### Calculated density, minimum optical phonon frequency, maximum zone-centre phonon frequency without LO shift and volume per atom of crystals that contain hafnium

For 6 crystals that contain hafnium, the density, minimum optical phonon frequency, maximum zone-centre phonon frequency without LO shift and volume per atom were calculated with HSE06. The calculations were performed with VASP 6.6.1, and the results are collected in the table.

\begin{tabular}{lrrrrr}
\hline
crystal & structure & density (g/cm³) & min. optical phonon at Γ (cm⁻¹) & max. phonon at Γ, no LO shift (cm⁻¹) & volume per atom (Å³) \\
\hline
Ba2HfSe2S2 & I4/mmm & 5.602 & 58.68 & 345 & 28.59 \\
HfSiO4 & I4\_1/amd & 7.024 & 150.62 & 1034 & 10.66 \\
HfZnN2 & R-3m & 10.203 & 67.28 & 659 & 11.06 \\
HfPdSn & half-Heusler & 10.709 & 153.24 & 193 & 20.86 \\
HfO2 & P4\_2/nmc & 10.731 & 68.70 & 670 & 10.86 \\
HfIrSb & half-Heusler & 13.277 & 166.67 & 182 & 20.53 \\
\hline
\end{tabular}

- In general, a higher density is accompanied by a higher minimum optical phonon frequency.
- This trend is not followed by HfZnN2 and HfSiO4. For HfZnN2, the density is 10.203 g/cm³ and the minimum optical phonon frequency is 67.28 cm⁻¹, while for HfSiO4 they are 7.024 g/cm³ and 150.62 cm⁻¹. Thus the density of HfZnN2 is higher, but its minimum optical phonon frequency is lower.
- The density ranges from 5.602 g/cm³ for Ba2HfSe2S2 to 13.277 g/cm³ for HfIrSb.